The table covers 12 point defects in crystals that contain indium. Their maximum atomic spin moment and outward shift of the neighbours were obtained from calculations with PBEsol in VASP.

| crystal | crystal structure | defect | max. spin moment of an atom (μB) | mean outward shift of neighbours (Å) |
|---|---|---|---|---|
| In5As3P2 | R3m | In vacancy (site 5 of 5), cell of 29 atoms | 0.12 | -0.186 |
| In2CdSe4 | P-42m | Cd vacancy, cell of 27 atoms | 0.28 | -0.574 |
| ZnIn2O4 | spinel | Zn vacancy, cell of 27 atoms | 0.32 | 0.154 |
| InCuSnO4 | Imma | In-on-Cu antisite, cell of 28 atoms | 0.34 | 0.090 |
| InGaZnO4 | R3m | Zn vacancy, cell of 27 atoms | 0.39 | 0.157 |
| Sc2GaInO6 | R3 | In vacancy, cell of 39 atoms | 0.39 | 0.187 |
| InN | zinc blende | In vacancy, cell of 31 atoms | 0.42 | 0.235 |
| AlInCuO4 | R3m | Al-on-Cu antisite, cell of 28 atoms | 0.46 | -0.100 |
| GaIn7N8 | P3m1 | In vacancy (site 1 of 7), cell of 47 atoms | 0.48 | 0.181 |
| In2O3 | R-3c | In vacancy, cell of 29 atoms | 0.48 | 0.204 |
| YInO3 | R32 | Y vacancy, cell of 29 atoms | 0.52 | 0.183 |
| InFe3O6 | R3 | Fe vacancy (site 2 of 3), cell of 39 atoms | 3.75 | 0.195 |

The largest maximum atomic spin moment belongs to the Fe vacancy in InFe3O6 and the smallest maximum atomic spin moment to the In vacancy in In5As3P2. A larger outward shift of the neighbours mostly goes with a larger maximum atomic spin moment. The trend does not hold for the In vacancy in InN compared with the Y vacancy in YInO3. With an outward shift of the neighbours of 0.235 Å against 0.183 Å, the In vacancy in InN still has the smaller maximum atomic spin moment, 0.42 μB against 0.52 μB. The Zn vacancy in InGaZnO4 versus the Al-on-Cu antisite in AlInCuO4 is a further counterexample: the outward shift of the neighbours is larger for the Zn vacancy in InGaZnO4 (0.157 Å against -0.100 Å), whereas the maximum atomic spin moment is smaller for the Zn vacancy in InGaZnO4 (0.39 μB against 0.46 μB).